## Data on maximum shift of a host atom, outward shift of the neighbours and defect formation energy for point defects in crystals that contain arsenic

This table contains calculated maximum shift of a host atom, outward shift of the neighbours and defect formation energy for 21 point defects in crystals that contain arsenic. Method: SevenNet-l3i5+D3(BJ). Program: SevenNet 0.13.0.

| crystal | crystal structure | defect | max. shift of a host atom (Å) | mean outward shift of neighbours (Å) | defect formation energy (eV) |
|---|---|---|---|---|---|
| Ga6As5P | P3m1 | As vacancy (site 5 of 5), cell of 35 atoms | 1.0 | −0.47 | 2.595 |
| AlGa7As8 | Pm | As vacancy (site 5 of 6), cell of 31 atoms | 0.9 | −0.38 | 2.710 |
| AlInAs2 | P-4m2 | As vacancy, +2% biaxial strain in the (001) plane, cell of 31 atoms | 0.8 | −0.44 | 2.613 |
| Al2SbAs | Cm | Sb vacancy (site 1 of 2), cell of 31 atoms | 0.7 | −0.54 | 2.691 |
| GeAsSe | – | As vacancy, sheet, cell of 23 atoms | 0.7 | −0.07 | 0.743 |
| Al2Ga2SbAs3 | R3m | As vacancy (next to 4 Al), cell of 31 atoms | 0.7 | −0.41 | 3.484 |
| Al4GaAs2P3 | R3m | As vacancy (next to 1 Al and 3 Ga), cell of 29 atoms | 0.5 | −0.41 | 2.762 |
| AlInAsP | Pmm2 | In vacancy, cell of 31 atoms | 0.4 | −0.34 | 2.459 |
| GaInSbAs | R3m | In vacancy, cell of 27 atoms | 0.4 | −0.39 | 1.558 |
| InAs | zinc blende | In vacancy, cell of 31 atoms | 0.4 | −0.38 | 1.180 |
| AlGa3As2P2 | P3m1 | Ga vacancy (site 3 of 3), cell of 31 atoms | 0.4 | −0.25 | 2.865 |
| GaAs | zinc blende | Ga vacancy, cell of 31 atoms | 0.3 | −0.31 | 2.119 |
| Al3As2P | Imm2 | Al vacancy (next to 3 As and 1 P), cell of 53 atoms | 0.3 | −0.26 | 2.406 |
| BiAsO4 | I4_1/a | Bi vacancy, cell of 23 atoms | 0.2 | 0.06 | 8.132 |
| Al2AsPO8 | P222 | As-on-Al antisite (site 2 of 2), cell of 24 atoms | 0.2 | 0.21 | 6.008 |
| In5AsP4 | Cm | In vacancy (site 4 of 5), cell of 29 atoms | 0.2 | −0.22 | 2.923 |
| In3AsP2 | I-4m2 | In vacancy (next to 4 P), cell of 29 atoms | 0.2 | −0.22 | 2.925 |
| Ga2In4As3P3 | Cm | In-on-P antisite (site 2 of 3), cell of 24 atoms | 0.2 | 0.15 | 1.534 |
| RbAsF6 | R-3 | F vacancy, cell of 23 atoms | 0.2 | 0.01 | 3.745 |
| Ga2AsP | R3m | Ga-on-P antisite (site 2 of 2), cell of 32 atoms | 0.0 | 0.03 | 1.506 |
| AlGa6As7 | R3m | Al-on-Ga antisite (site 1 of 6), cell of 42 atoms | 0.0 | −0.01 | −0.258 |

Where the outward shift of the neighbours is larger, the maximum shift of a host atom is mostly smaller. The tendency does not hold in every case. Compare the As vacancy in GeAsSe and the Ga vacancy in GaAs: the former has the larger outward shift of the neighbours (−0.07 Å against −0.31 Å), but its maximum shift of a host atom is larger (0.7 Å against 0.3 Å). Likewise, the As-on-Al antisite in Al2AsPO8 has a larger outward shift of the neighbours than the Al-on-Ga antisite in AlGa6As7 (0.21 Å and −0.01 Å), but a larger maximum shift of a host atom (0.2 Å and 0.0 Å). Across the table, the outward shift of the neighbours ranges from −0.54 Å for the Sb vacancy in Al2SbAs to 0.21 Å for the As-on-Al antisite in Al2AsPO8. The defects are neutral. Their energies refer to atoms exchanged with the pure elements.